Values of Fermi velocity and degree of spin polarisation near the Fermi level in crystals that contain manganese

Below are calculated Fermi velocity and degree of spin polarisation near the Fermi level for 6 crystals that contain manganese. The values come from RPBE calculations run in VASP. The crystal structures had been relaxed beforehand with PBE.

| crystal | structure | mean Fermi velocity (×10⁵ m/s) | degree of spin polarisation (%) |
|---|---|---|---|
| MnRu3 | Cmmm | 3.25 | 10 |
| MnZnPd2 | Pmmm | 6.37 | 16 |
| MnNi | CsCl type | 3.30 | 61 |
| MnPt3 | Cu3Au type | 4.17 | 21 |
| MnFe3 | Cmmm | 3.02 | 46 |
| MnAlAu2 | Heusler | 7.98 | 30 |

MnNi marks the upper end of the degree of spin polarisation near the Fermi level range with 61 %, and MnRu3 the lower end with 10 %. There is no clear relation between degree of spin polarisation near the Fermi level and Fermi velocity in this table.